Using VASP with PBE0, the band gaps were computed for 8 crystals that contain sulfur. The table below summarises the results. Prior to these calculations, r2SCAN had been used to relax the crystal structures. The column of mean atomic mass followed from the formula alone and was not part of the calculated results.

```
crystal,mean atomic mass (u),band gap (eV)
CuSiPS (R3m),38.67,1.677
Ga2CdS4 (Ama2),54.30,2.789
ScInAg2S4 (P2/m),62.97,2.626
Mg3Pb5SeS7 (R3m),88.27,1.011
CaCu2S2 (I4/mmm),46.26,2.829
SrCu2S2 (I4/mmm),55.77,2.843
Sc2ZnS4 (spinel),40.50,2.254
CdS (wurtzite),72.23,2.866
```

The mean atomic mass and the band gap did not appear to be related in any clear way for these crystals. No crystal in the table exceeded CdS in band gap (2.866 eV), and none fell below Mg3Pb5SeS7 (1.011 eV).